# Copper-doped crystals that contain boron: substitution energy and density of states near the Fermi level

This table gives 9 copper-doped crystals that contain boron with their substitution energy and density of states near the Fermi level, calculated in VASP 6.6.1 with PBEsol.

| crystal | crystal structure | defect | substitution energy (eV) | DOS within 0.4 eV of the Fermi level (states/eV per atom) |
|---|---|---|---|---|
| Co3NiB2 | Cmmm | Cu-doped, cell of 36 atoms | 0.5 | 0.95 |
| FeCoB | Fmmm | Cu-doped, cell of 36 atoms | 0.9 | 0.88 |
| Fe2B | I4/mcm | Cu-doped, cell of 24 atoms | 1.1 | 0.86 |
| MnFe2NiB2 | Fmm2 | Cu-doped, cell of 36 atoms | 1.0 | 0.77 |
| Fe2CoNi3B6 | Amm2 | Cu-doped, cell of 24 atoms | 1.3 | 0.48 |
| CoNiB2 | C2/m | Cu-doped, cell of 24 atoms | 1.2 | 0.43 |
| NiB | Cmcm | Cu-doped, cell of 24 atoms | 1.4 | 0.32 |
| MgScB4 | Pmmm | Cu-doped, cell of 24 atoms | 1.3 | 0.21 |
| RuReB4 | P-6m2 | Cu-doped, cell of 24 atoms | 2.3 | 0.21 |

Crystals with a higher substitution energy mostly have a lower density of states near the Fermi level, with some exceptions. Cu-doped NiB and Cu-doped MgScB4 go against this: Cu-doped NiB has the higher substitution energy (1.4 eV against 1.3 eV) but the higher density of states near the Fermi level (0.32 states/eV per atom against 0.21 states/eV per atom). Crystals that contain iron (4 of them) average 0.75 states/eV per atom in density of states near the Fermi level. The others average 0.42 states/eV per atom. All defects are neutral, with energies referred to atoms exchanged with the pure elements.